**A table of Drude plasma energy, electron–phonon coupling constant, longitudinal speed of sound and c-axis phonon-limited resistivity at 300 K for crystals of two elements**

The table below gives the Drude plasma energy, electron–phonon coupling constant, longitudinal speed of sound and c-axis phonon-limited resistivity at 300 K for 8 crystals of two elements. All numbers come from r2SCAN calculations run in the unnamed code.

```
crystal  structure  Drude plasma energy (eV)  electron–phonon coupling λ  longitudinal speed of sound (km/s)  c-axis phonon-limited resistivity at 300 K (μΩ cm)
TaAs2       I4/mmm                       8.4                        0.97                                 4.9                                                17.1
PdSb     NiAs type                       6.8                        0.53                                 4.2                                                15.8
WC         WC type                       3.1                        0.16                                 7.2                                                12.7
TaN          P-62m                       3.3                        0.11                                 6.4                                                11.4
NiSb     NiAs type                       6.4                        0.28                                 4.8                                                10.1
AlAg          R-3m                       8.0                        0.39                                 4.5                                                 7.9
AlCu          R-3m                       8.2                        0.31                                 5.8                                                 6.1
HfB2        P6/mmm                       4.9                        0.14                                 7.3                                                 5.7
```

The columns for electron–phonon coupling constant and longitudinal speed of sound show a trend. The longitudinal speed of sound mostly decreases as the electron–phonon coupling constant increases. Comparing TaAs2 and AlAg shows an exception. The electron–phonon coupling constant is larger for TaAs2 (0.97) than for AlAg (0.39). The longitudinal speed of sound, however, is higher for TaAs2 (4.9 km/s) than for AlAg (4.5 km/s). HfB2 has a longitudinal speed of sound of 7.3 km/s. This is the highest longitudinal speed of sound in the table. PdSb has the lowest longitudinal speed of sound, at 4.2 km/s.